Calculated change in volume per atom and distance to the site's neighbours are tabulated for 20 point defects in crystals that contain carbon. Calculations were done with SevenNet-l3i5 in SevenNet 0.13.0.

| crystal | crystal structure | defect | change in volume (%) | mean distance to neighbours (Å) |
|---|---|---|---|---|
| TaW2C | R-3m | Bi-doped, cell of 28 atoms | 1.52 | 3.0339 |
| Ti3Nb3Al2C4 | P-3m1 | 16.7% Zn | -0.18 | 3.0054 |
| GaMo2C | P6_3/mmc | Ge-doped, cell of 32 atoms | -0.15 | 2.9195 |
| Ti3SiC2 | P6_3/mmc | In-doped, cell of 48 atoms | 1.51 | 2.8228 |
| Ta4VC5 | R-3m | 6.67% P | 2.69 | 2.4472 |
| TiC | rock salt | Si-doped, cell of 54 atoms | 2.05 | 2.3838 |
| CaH2CClO3 | C2/m | Sc-doped, cell of 32 atoms | -2.32 | 2.3710 |
| Hf3TaC4 | R-3m | B-doped, cell of 32 atoms | 0.46 | 2.3438 |
| Si4GeC3 | P-43m | P-doped, cell of 32 atoms | 5.33 | 2.3211 |
| Hf4TiC5 | R-3m | 5% B | 0.46 | 2.3173 |
| SiSnC2 | P6_3mc | 25% Bi | 2.85 | 2.3073 |
| HfTaNbC3 | P3m1 | Zr-doped, cell of 24 atoms | 1.19 | 2.3008 |
| Ta3Nb2C5 | C2/m | 11.1% Hf | 0.73 | 2.2735 |
| Ti8C5 | R-3m | F-doped, cell of 26 atoms | -0.67 | 2.2316 |
| VWC2 | Pmm2 | 12.5% B | 1.56 | 2.2186 |
| NbC | I4/mmm | Ta-doped, −0.8% biaxial strain in the (001) plane, cell of 32 atoms | -0.03 | 2.2139 |
| Ti7CN6 | R-3m | 4.76% Zr | 1.34 | 2.2076 |
| WSiC2 | R3m | 12.5% P | 5.69 | 2.1992 |
| Ti6CN5 | P2/m | 16.7% V | -1.66 | 2.0993 |
| GeSn2C | Cm | B-doped, cell of 36 atoms | -3.80 | 1.5803 |

The distance to the site's neighbours ranges from 1.5803 Å for B-doped GeSn2C to 3.0339 Å for Bi-doped TaW2C. No clear relation between the distance to the site's neighbours and the change in volume per atom is seen in this table. For VWC2 with 12.5% B and WSiC2 with 12.5% P, the distance to the site's neighbours is nearly identical (2.2186 Å, 2.1992 Å), while the change in volume per atom is clearly different (1.56 %, 5.69 %).